**Mean nearest-neighbour distance, minimum direct gap and ionisation energy across a set of films with (001) faces**

The table summarizes LDA results from GPAW 26.7.0 for the mean nearest-neighbour distance, minimum direct gap and ionisation energy of 9 films with (001) faces.

| crystal | crystal structure | film | mean nearest-neighbour distance (Å) | minimum direct gap (eV) | ionisation energy (eV) |
|---|---|---|---|---|---|
| SrS(001) | rock salt | 11.8 Å | 2.92 | 2.243 | 4.74 |
| HfWO4(001) | P2_1/c | 5.1 Å | 1.91 | 1.002 | 4.77 |
| Ba2SnO4(001) | I4/mmm | 19.8 Å | 2.22 | 2.789 | 4.09 |
| LiBeAs(001) | P4/nmm | 18.2 Å | 2.41 | 1.082 | 3.37 |
| Sn2Pb3S5(001) | – | 15 Å, Sn at the surface | 2.74 | 0.461 | 4.73 |
| LiBr(001) | rock salt | 16.2 Å | 2.61 | 4.944 | 6.69 |
| SiO2(001) | P4_12_12 | 6.9 Å | 1.58 | 3.637 | 8.14 |
| RbF(001) | rock salt | 13.7 Å | 2.71 | 5.270 | 6.08 |
| BaCO3(001) | Pnma | 4.4 Å | 1.55 | 3.701 | 4.81 |

At one end of the range sits SiO2(001), with an ionisation energy of 8.14 eV. At the other end is LiBeAs(001), with 3.37 eV. There is a general trend for the minimum direct gap to be larger where the ionisation energy is higher. Still, there are departures from the trend, such as HfWO4(001) and Ba2SnO4(001). Here HfWO4(001) has the higher ionisation energy, at 4.77 eV against 4.09 eV, while its minimum direct gap is smaller, at 1.002 eV against 2.789 eV. Compare Sn2Pb3S5(001) (ionisation energy 4.73 eV, minimum direct gap 0.461 eV) with BaCO3(001) (ionisation energy 4.81 eV, minimum direct gap 3.701 eV): nearly equal in ionisation energy, yet clearly apart in minimum direct gap.